The table below gives mean nearest-neighbour distance and density for 10 crystals of three elements, calculated with PBEsol using VASP. The column with the mean atomic mass was not calculated. It is simply worked out from the chemical formula.

```
crystal           mean nearest-neighbour distance (Å)  mean atomic mass (u)  density (g/cm³)
Ti5MoN6 (C2/m)                                  2.087                    35            6.181
AlNiCu2 (R-3m)                                  2.506                    53            7.392
Ga5Sb4As (I-4)                                  2.554                    91            5.547
Fe6SiPb (R-3m)                                  2.355                    71            9.750
Co2BrN (P-4m2)                                  1.959                    53            6.457
BiSbTe3 (C2/m)                                  2.971                   143            7.352
Mg4Te3Se (Pm-3m)                                2.903                    70            4.742
Au3Pd3Sn2 (Amm2)                                2.807                   143           14.028
RbPbI3 (Cmcm)                                   3.283                   135            5.257
GaInS2 (I4/mcm)                                 2.444                    62            4.651
```

- As a rule, the mean nearest-neighbour distance is larger where the mean atomic mass is higher. This is a tendency, not a strict law.
- Ga5Sb4As and Mg4Te3Se go against this tendency. Ga5Sb4As has the higher mean atomic mass of the two (91 u against 70 u), yet its mean nearest-neighbour distance (2.554 Å) is smaller than that of Mg4Te3Se (2.903 Å).
- The same happens for Fe6SiPb and AlNiCu2. Although Fe6SiPb has a higher mean atomic mass (71 u, against 53 u for AlNiCu2), its mean nearest-neighbour distance is smaller, at 2.355 Å compared with 2.506 Å.
- RbPbI3 has the largest mean nearest-neighbour distance in the table, at 3.283 Å. The smallest mean nearest-neighbour distance belongs to Co2BrN, at 1.959 Å.
- Fe6SiPb and Mg4Te3Se have nearly the same mean atomic mass (71 u and 70 u) but clearly different mean nearest-neighbour distances: 2.355 Å and 2.903 Å.